## Calculated formation energy, density of states near the Fermi level and density of crystals that contain lanthanum

None of the numbers below were measured. The formation energy, density of states near the Fermi level and density of these 9 crystals that contain lanthanum were calculated with r2SCAN+rVV10 in VASP. The average atomic mass comes from the chemical formula rather than from the calculations.

| crystal | structure | mean atomic mass (u) | formation energy (eV/atom) | DOS within 0.2 eV of the Fermi level (states/eV per atom) | density (g/cm³) |
|---|---|---|---|---|---|
| LaPdSn | half-Heusler | 121 | −0.87 | 1.70 | 7.58 |
| LaAg | CsCl type | 123 | −0.26 | 0.84 | 7.50 |
| LaAu | CsCl type | 168 | −0.84 | 0.79 | 10.56 |
| LaSe | rock salt | 109 | −2.28 | 0.59 | 6.43 |
| LaPd2Ge2 | I4/mmm | 99 | −0.90 | 0.51 | 8.55 |
| LaC6 | Pm-3m | 30 | 1.86 | 0.35 | 4.81 |
| LaC2 | I4/mmm | 54 | −0.39 | 0.32 | 5.33 |
| LaAgO3 | cubic perovskite | 59 | −1.83 | 0.17 | 7.38 |
| LaAuO3 | cubic perovskite | 77 | −1.66 | 0.15 | 9.13 |

LaPdSn has the highest density of states near the Fermi level in the table, at 1.70 states/eV per atom, and LaAuO3 the lowest, at 0.15 states/eV per atom. The density of states near the Fermi level generally follows the mean atomic mass. Crystals with a higher mean atomic mass mostly show a higher density of states near the Fermi level, even if not all of them do. Compare LaAuO3 with LaC6. LaAuO3 has a higher mean atomic mass, 77 u against 30 u, and still its density of states near the Fermi level, at 0.15 states/eV per atom, is lower than that of LaC6, at 0.35 states/eV per atom. The mean atomic mass barely differs between LaPdSn (121 u) and LaAg (123 u), but the density of states near the Fermi level clearly does, at 1.70 states/eV per atom and 0.84 states/eV per atom.